The table below lists electron affinity, ionisation energy and minimum direct gap for 13 films that contain germanium. All values are calculated, using r2SCAN in GPAW 26.7.0. All crystal structures come from an earlier relaxation with PBEsol.

| crystal | crystal structure | film | electron affinity (eV) | ionisation energy (eV) | minimum direct gap (eV) |
|---|---|---|---|---|---|
| GeO2(0001) | P3_221 | 11.4 Å | 4.71 | 8.740 | 4.247 |
| TiGeO4(100) | Cmmm | 9.6 Å | 6.34 | 7.868 | 1.528 |
| GeSnO4(010) | Cmmm | 13.1 Å | 6.34 | 7.777 | 1.521 |
| SiGe(11-20) | wurtzite | 3.9 Å, H-capped | 2.42 | 5.712 | 3.550 |
| SiGe2Sn(11-20) | P3m1 | 4.1 Å, H-capped | 2.74 | 5.610 | 3.135 |
| Mg3Ge2O5(001) | – | 10 Å, Ge at the surface | 3.13 | 5.327 | 2.949 |
| Cu2GeS3(010) | Cc | 16.7 Å | 4.60 | 5.206 | 0.608 |
| Si2Ge5C(11-20) | P3m1 | 3.8 Å | 4.42 | 5.155 | 0.764 |
| GeTe(11-20) | R3m | 12.5 Å | 4.04 | 4.754 | 0.711 |
| SnGeSiC(11-20) | P3m1 | 7.4 Å | 4.25 | 4.728 | 0.474 |
| Si5Ge(010) | Imm2 | 17.4 Å, H-capped | 3.66 | 4.675 | 1.031 |
| SiGe3Sn2(100) | Imm2 | 6.3 Å, H-capped | 3.69 | 4.665 | 0.975 |
| GeSn(110) | zinc blende | 10.8 Å, H-capped | 3.77 | 4.551 | 0.874 |

For ionisation energy, GeO2(0001) is at the top with 8.740 eV. GeSn(110) is at the bottom with 4.551 eV. Ionisation energy and minimum direct gap tend to go together. Where the ionisation energy is higher, the minimum direct gap is usually larger too.

Cu2GeS3(010) and Si5Ge(010) go against this. Cu2GeS3(010) has the higher ionisation energy of the two (5.206 eV against 4.675 eV), but its minimum direct gap is smaller: 0.608 eV against 1.031 eV. Another case is GeTe(11-20) against SiGe3Sn2(100). With 4.754 eV against 4.665 eV, GeTe(11-20) has the higher ionisation energy. Even so, its minimum direct gap is smaller: 0.711 eV for GeTe(11-20) and 0.975 eV for SiGe3Sn2(100). The mean ionisation energy is 7.428 eV for the 4 crystals that contain oxygen. For all others it is 5.006 eV.